The table below lists the density of states near the Fermi level and work function of 14 films with (001) faces, calculated with PBE in CP2K 2026.2. The structures used here come from an earlier relaxation with PBEsol, a different method.

```json
[
  {"crystal": "LuZrS2(001)", "crystal structure": "–", "film": "11 Å, Zr at the surface", "DOS within 0.2 eV of the Fermi level (states/eV per atom)": 0.5, "work function (eV)": 3.2},
  {"crystal": "TiSi(001)", "crystal structure": "Pnma", "film": "7.4 Å", "DOS within 0.2 eV of the Fermi level (states/eV per atom)": 1.0, "work function (eV)": 4.1},
  {"crystal": "NiRuSiGe(001)", "crystal structure": "P2_1", "film": "13.9 Å", "DOS within 0.2 eV of the Fermi level (states/eV per atom)": 0.5, "work function (eV)": 4.3},
  {"crystal": "TiSiGe(001)", "crystal structure": "C2/c", "film": "6.5 Å", "DOS within 0.2 eV of the Fermi level (states/eV per atom)": 1.0, "work function (eV)": 4.1},
  {"crystal": "LuNi4P2(001)", "crystal structure": "P4_2/mnm", "film": "7.1 Å", "DOS within 0.2 eV of the Fermi level (states/eV per atom)": 0.9, "work function (eV)": 4.3},
  {"crystal": "HfSi2(001)", "crystal structure": "Cmcm", "film": "9.1 Å", "DOS within 0.2 eV of the Fermi level (states/eV per atom)": 0.3, "work function (eV)": 4.5},
  {"crystal": "Ni3Ru(001)", "crystal structure": "Pmmn", "film": "8.6 Å", "DOS within 0.2 eV of the Fermi level (states/eV per atom)": 2.1, "work function (eV)": 4.9},
  {"crystal": "Nb5Te4(001)", "crystal structure": "I4/m", "film": "5.4 Å", "DOS within 0.2 eV of the Fermi level (states/eV per atom)": 0.7, "work function (eV)": 4.0},
  {"crystal": "Cu(001)", "crystal structure": "fcc", "film": "14.3 Å", "DOS within 0.2 eV of the Fermi level (states/eV per atom)": 0.3, "work function (eV)": 4.7},
  {"crystal": "Hf2Au(001)", "crystal structure": "–", "film": "12 Å, Hf at the surface", "DOS within 0.2 eV of the Fermi level (states/eV per atom)": 1.4, "work function (eV)": 4.2},
  {"crystal": "VO2(001)", "crystal structure": "rutile", "film": "4.2 Å", "DOS within 0.2 eV of the Fermi level (states/eV per atom)": 0.3, "work function (eV)": 4.9},
  {"crystal": "HfC(001)", "crystal structure": "rock salt", "film": "9.2 Å", "DOS within 0.2 eV of the Fermi level (states/eV per atom)": 0.1, "work function (eV)": 4.0},
  {"crystal": "CoPtSi2(001)", "crystal structure": "P2_1", "film": "14.1 Å", "DOS within 0.2 eV of the Fermi level (states/eV per atom)": 0.3, "work function (eV)": 5.1},
  {"crystal": "AlPt(001)", "crystal structure": "P2_13", "film": "7.3 Å", "DOS within 0.2 eV of the Fermi level (states/eV per atom)": 0.3, "work function (eV)": 4.6}
]
```

Compare the work function and density of states near the Fermi level columns: no clear pattern links them. Start with the extremes: the work function is largest for CoPtSi2(001), at 5.1 eV, and smallest for LuZrS2(001), at 3.2 eV.